Here we compare 8 crystals of the NiAs type by their density of states near the Fermi level, Fermi velocity, lattice parameter a and density. All values come from calculations with PBE+D3(BJ) in Quantum ESPRESSO 7.5.

```json
[
  {"crystal": "CuSe", "DOS within 0.2 eV of the Fermi level (states/eV per atom)": 0.595, "mean Fermi velocity (×10⁵ m/s)": 5.69, "a (Å)": 3.809, "density (g/cm³)": 7.24},
  {"crystal": "BiSe", "DOS within 0.2 eV of the Fermi level (states/eV per atom)": 0.503, "mean Fermi velocity (×10⁵ m/s)": 7.99, "a (Å)": 3.826, "density (g/cm³)": 8.97},
  {"crystal": "InS", "DOS within 0.2 eV of the Fermi level (states/eV per atom)": 0.339, "mean Fermi velocity (×10⁵ m/s)": 7.19, "a (Å)": 3.819, "density (g/cm³)": 5.49},
  {"crystal": "AuSn", "DOS within 0.2 eV of the Fermi level (states/eV per atom)": 0.324, "mean Fermi velocity (×10⁵ m/s)": 11.39, "a (Å)": 4.348, "density (g/cm³)": 11.43},
  {"crystal": "InSe", "DOS within 0.2 eV of the Fermi level (states/eV per atom)": 0.322, "mean Fermi velocity (×10⁵ m/s)": 7.84, "a (Å)": 3.988, "density (g/cm³)": 6.45},
  {"crystal": "CdAu", "DOS within 0.2 eV of the Fermi level (states/eV per atom)": 0.265, "mean Fermi velocity (×10⁵ m/s)": 11.23, "a (Å)": 4.308, "density (g/cm³)": 11.70},
  {"crystal": "AuHg", "DOS within 0.2 eV of the Fermi level (states/eV per atom)": 0.240, "mean Fermi velocity (×10⁵ m/s)": 11.57, "a (Å)": 4.374, "density (g/cm³)": 14.57},
  {"crystal": "HgS", "DOS within 0.2 eV of the Fermi level (states/eV per atom)": 0.220, "mean Fermi velocity (×10⁵ m/s)": 4.29, "a (Å)": 3.839, "density (g/cm³)": 9.13}
]
```

When we move to crystals whose density of states near the Fermi level is higher, the lattice parameter a mostly becomes smaller. The tendency does not hold for AuSn and HgS. Although AuSn has a higher density of states near the Fermi level (0.324 states/eV per atom against 0.220 states/eV per atom), its lattice parameter a is larger than that of HgS (4.348 Å against 3.839 Å). Of all entries, CuSe has the highest density of states near the Fermi level, at 0.595 states/eV per atom, and HgS the lowest density of states near the Fermi level, at 0.220 states/eV per atom.